Here are 7 crystals that contain tungsten with their band gaps. These values come from PBEsol calculations run in CP2K. Before these calculations, the structures had been relaxed with a different method, r2SCAN+rVV10. The mean atomic mass is listed for reference. It is fixed by the composition, not computed.

| crystal | mean atomic mass (u) | band gap (eV) |
|---|---|---|
| WMoO6 (Pm) | 47.0 | 1.39 |
| W3MoS8 (P-6m2) | 75.3 | 0.88 |
| WMo3S8 (Pmm2) | 60.7 | 0.87 |
| WMo3Se8 (Pmm2) | 92.0 | 0.87 |
| WMoSeS3 (Pm) | 75.8 | 0.86 |
| PtWS4 (P-3m1) | 84.5 | 0.00 |
| WMoSn2Se8 (Imm2) | 95.7 | 0.00 |

There is a general tendency for the mean atomic mass to be lower when the band gap is larger, but it is a tendency, not a strict rule. Compare WMo3Se8 with WMoSeS3. Although WMo3Se8 has the larger band gap, 0.87 eV against 0.86 eV, its mean atomic mass of 92.0 u is higher than that of WMoSeS3, 75.8 u.